### Computed density, density of states near the Fermi level, volume per atom and formation energy of selected crystals of space group Imm2 that contain tungsten

We computed the density, density of states near the Fermi level, volume per atom and formation energy of 13 crystals of space group Imm2 that contain tungsten with PBEsol in VASP. The values are listed below.

```
crystal    density (g/cm³)  DOS within 0.2 eV of the Fermi level (states/eV per atom)  volume per atom (Å³)  formation energy (eV/atom)
TaCo2Ru2W            14.15                                                        1.4                13.393                       0.003
ZrHfNb2W2            12.21                                                        0.9                18.652                      -0.047
HfTiW2Mo2            12.64                                                        0.5                17.206                      -0.062
ZrHfW2Mo2            12.86                                                        0.5                17.852                      -0.147
WMo3C4               10.56                                                        0.2                10.212                      -0.227
ZrHfRe2W2            15.97                                                        0.6                17.504                      -0.270
WMo3N2               11.61                                                        0.5                11.909                      -0.395
HfTa2W2C5            14.80                                                        0.4                10.863                      -0.416
Ta3VWC5              13.32                                                        0.4                10.446                      -0.449
TiTa3WC5             13.05                                                        0.3                10.619                      -0.587
HfTa3WC5             14.55                                                        0.3                11.017                      -0.589
TiVWN3                9.67                                                        0.6                 9.289                      -1.086
HfTiWN3              12.22                                                        0.4                10.239                      -1.346
```

The formation energy ranges from -1.346 eV/atom for HfTiWN3 to 0.003 eV/atom for TaCo2Ru2W. Looking down the table, one sees that the formation energy mostly follows the volume per atom: crystals with a larger volume per atom usually have a higher formation energy. The trend does not hold for HfTa3WC5 and WMo3C4. Although HfTa3WC5 has the larger volume per atom of the two (11.017 Å³ against 10.212 Å³), its formation energy is lower than that of WMo3C4 (-0.589 eV/atom against -0.227 eV/atom). The tendency is broken again by ZrHfW2Mo2 and TaCo2Ru2W. For ZrHfW2Mo2 we find a larger volume per atom than for TaCo2Ru2W, namely 17.852 Å³ against 13.393 Å³, and yet a formation energy of -0.147 eV/atom, which is lower than the 0.003 eV/atom found for TaCo2Ru2W.